**Crystals of two elements: transverse speed of sound, Fermi velocity and volume per atom**

This table holds calculated values of the transverse speed of sound, Fermi velocity and volume per atom for 14 crystals of two elements. The calculations were done in VASP at the r2SCAN+rVV10 level.

| crystal | transverse speed of sound (km/s) | mean Fermi velocity (×10⁵ m/s) | volume per atom (Å³) |
|---|---|---|---|
| MgAu (CsCl type) | 1.81 | 13.7 | 17.260 |
| Au3Pd (P-6m2) | 1.36 | 8.6 | 16.749 |
| Al2Ru (antifluorite) | 2.93 | 8.2 | 16.357 |
| HfRu (CsCl type) | 2.84 | 8.0 | 16.662 |
| TaSi2 (I4/mmm) | 4.15 | 8.0 | 14.470 |
| WN (WC type) | 3.37 | 7.5 | 10.126 |
| AlRh (CsCl type) | 3.64 | 6.1 | 13.166 |
| AlRu (CsCl type) | 3.88 | 5.8 | 13.226 |
| HfIr3 (Cu3Au type) | 2.91 | 5.2 | 15.234 |
| VB2 (P6/mmm) | 7.08 | 5.1 | 7.757 |
| Hf2Pd (I4/mmm) | 2.12 | 5.1 | 19.008 |
| ScTe (NiAs type) | 2.63 | 3.1 | 25.460 |
| EuTe (rock salt) | 1.91 | 1.5 | 34.232 |
| Ni3Ge (Cu3Au type) | 3.27 | 1.5 | 10.943 |

For the transverse speed of sound, the two extremes are VB2, at 7.08 km/s, and Au3Pd, at 1.36 km/s. Crystals with a higher transverse speed of sound mostly have a smaller volume per atom, although this is a tendency rather than a strict rule. Compare TaSi2 with WN. Although the transverse speed of sound of TaSi2 (4.15 km/s) is higher than that of WN (3.37 km/s), the volume per atom of TaSi2 (14.470 Å³) is larger than that of WN (10.126 Å³).